Band gaps of crystals that contain mercury

We calculate the band gaps of 10 crystals that contain mercury with HSE06@PBE, running GPAW, and collect the results in this table. All structures use geometries that PBEsol relaxed beforehand. Unlike the other columns, the mean atomic mass follows from the formula rather than from the calculations.

```json
[
  {"crystal": "Cd4HgSe5", "structure": "Cm", "band gap (eV)": 1.02, "mean atomic mass (u)": 104.5},
  {"crystal": "ZnHgSiSe2S2", "structure": "P-4", "band gap (eV)": 2.01, "mean atomic mass (u)": 73.7},
  {"crystal": "Cd4HgTe5", "structure": "P3m1", "band gap (eV)": 0.89, "mean atomic mass (u)": 128.8},
  {"crystal": "Cd3HgS4", "structure": "P-43m", "band gap (eV)": 1.60, "mean atomic mass (u)": 83.3},
  {"crystal": "Mg2HgS3", "structure": "P3m1", "band gap (eV)": 2.10, "mean atomic mass (u)": 57.6},
  {"crystal": "Li2HgI4", "structure": "P-42m", "band gap (eV)": 2.55, "mean atomic mass (u)": 103.2},
  {"crystal": "HgTe", "structure": "P3_221", "band gap (eV)": 0.70, "mean atomic mass (u)": 164.1},
  {"crystal": "ZnHgS2", "structure": "R3m", "band gap (eV)": 1.40, "mean atomic mass (u)": 82.5},
  {"crystal": "Cd3HgS4", "structure": "Pm", "band gap (eV)": 1.66, "mean atomic mass (u)": 83.3},
  {"crystal": "Zn6CdHgS8", "structure": "P3m1", "band gap (eV)": 1.84, "mean atomic mass (u)": 60.1}
]
```

The band gap and the mean atomic mass tend to move in opposite directions: a larger band gap usually comes with a lower mean atomic mass. Compare Li2HgI4 with ZnHgS2: Li2HgI4 has a larger band gap (2.55 eV against 1.40 eV), and still its mean atomic mass is higher (103.2 u against 82.5 u).